### Table of band gaps for crystals that contain lutetium

This table holds calculated values for 12 crystals that contain lutetium. It gives their band gaps. HSE06@PBE in GPAW was used. The crystal structures were relaxed beforehand with a different method, PBE. The mean atomic mass is not a calculated result. It follows from the formula.

| crystal | band gap (eV) | mean atomic mass (u) |
|---|---|---|
| NaLuSe2 (R-3m) | 2.886 | 88.98 |
| RbLuSe2 (R-3m) | 2.931 | 104.59 |
| LuAlHgC2 (P-4m2) | 0.739 | 85.31 |
| Lu3C2I (P-3m1) | 1.184 | 112.64 |
| LuNbO4 (Cmmm) | 4.259 | 55.31 |
| Lu2TaNbO8 (P2) | 5.635 | 62.65 |
| Lu4S5O (Cm) | 2.867 | 87.62 |
| La2LuAlO6 (Cm) | 4.795 | 57.58 |
| LuYAl2O6 (I-42m) | 5.661 | 41.38 |
| LuAl3O6 (Cm) | 5.871 | 35.19 |
| Lu2YAl3O9 (Cmmm) | 4.799 | 44.25 |
| NaLuO2 (I4_1/amd) | 5.989 | 57.49 |

The largest value of the band gap is 5.989 eV, for NaLuO2. The smallest is 0.739 eV, for LuAlHgC2. The mean atomic mass and the band gap tend to move in opposite directions. A higher mean atomic mass mostly goes with a smaller band gap. The tendency does not hold for RbLuSe2 and LuAlHgC2. The mean atomic mass of RbLuSe2 is higher (104.59 u, against 85.31 u for LuAlHgC2). Its band gap is larger (2.931 eV, against 0.739 eV). Split the table into the 8 crystals that contain oxygen and the rest. The mean band gap is 4.984 eV for the first group and 1.935 eV for the second.